Table of Fermi velocity and density of states near the Fermi level for crystals that contain tantalum

Here we collect calculated Fermi velocity and density of states near the Fermi level for 11 crystals that contain tantalum. The calculations used MS2 and were run in GPAW. All structures used here were first relaxed with PBEsol. Keep in mind that the mean atomic mass is taken from the formula and is not an outcome of the calculations.

| crystal | structure | mean atomic mass (u) | mean Fermi velocity (×10⁵ m/s) | DOS within 0.2 eV of the Fermi level (states/eV per atom) |
|---|---|---|---|---|
| TaGe | zinc blende | 126.79 | 3.90 | 0.80 |
| TaSiC2 | R3m | 58.26 | 3.69 | 0.38 |
| TaMoN2 | P-6m2 | 76.23 | 4.64 | 0.46 |
| TaMo2 | CdI2 type | 124.28 | 7.58 | 0.50 |
| TaAl3 | I4/mmm | 65.47 | 3.54 | 0.15 |
| Ta2AlC | R-3m | 100.22 | 4.15 | 0.64 |
| TaNiSi | half-Heusler | 89.24 | 3.98 | 0.69 |
| TiTaSi2 | P-6m2 | 71.25 | 7.04 | 0.39 |
| ZrTaGe2 | Pmm2 | 104.36 | 5.96 | 0.44 |
| TiTaGe2 | Pmm2 | 93.52 | 6.05 | 0.43 |
| TaCo3 | Cu3Au type | 89.44 | 3.21 | 0.56 |

Crystals with a higher mean atomic mass mostly have a higher density of states near the Fermi level as well, though this is a tendency and not a strict rule. Compare ZrTaGe2 with TaNiSi. Although ZrTaGe2 has the higher mean atomic mass (104.36 u versus 89.24 u), its density of states near the Fermi level of 0.44 states/eV per atom is lower than the 0.69 states/eV per atom of TaNiSi. TaMo2 is a further exception. Its mean atomic mass is higher than that of Ta2AlC (124.28 u against 100.22 u), yet its density of states near the Fermi level is lower than that of Ta2AlC (0.50 states/eV per atom against 0.64 states/eV per atom). The density of states near the Fermi level is highest for TaGe (0.80 states/eV per atom) and lowest for TaAl3 (0.15 states/eV per atom).